For 6 crystals that contain selenium, the table gives the refractive index at 193 nm and extinction coefficient at 589 nm. These are calculated values, obtained with PBEsol (shifted to the HSE06 gap) in VASP. The mean atomic mass column is read off the formula of each crystal and was not calculated.

```
crystal	structure	refractive index at 193 nm	mean atomic mass (u)	extinction coefficient at 589 nm
ZrZnCu2Se4	I-42m	2.2	74.95	0.06
Zr2Zn2Cu3AgSe8	C2	2.1	77.72	0.07
ZrZnCuAgSe4	I-4	2.0	80.49	0.03
Y2Se3	P-3m1	2.1	82.95	0.00
Zr2Zn2CuAg3Se8	C2	1.9	83.26	0.05
ZrZnAg2Se4	I-42m	1.8	86.03	0.01
```

On the whole, the refractive index at 193 nm is lower where the mean atomic mass is higher, although this is a tendency and not a strict rule. One exception: Y2Se3 has a higher mean atomic mass than ZrZnCuAgSe4 (82.95 u against 80.49 u), while its refractive index at 193 nm is higher (2.1 against 2.0). The refractive index at 193 nm is highest for ZrZnCu2Se4, at 2.2, and lowest for ZrZnAg2Se4, at 1.8.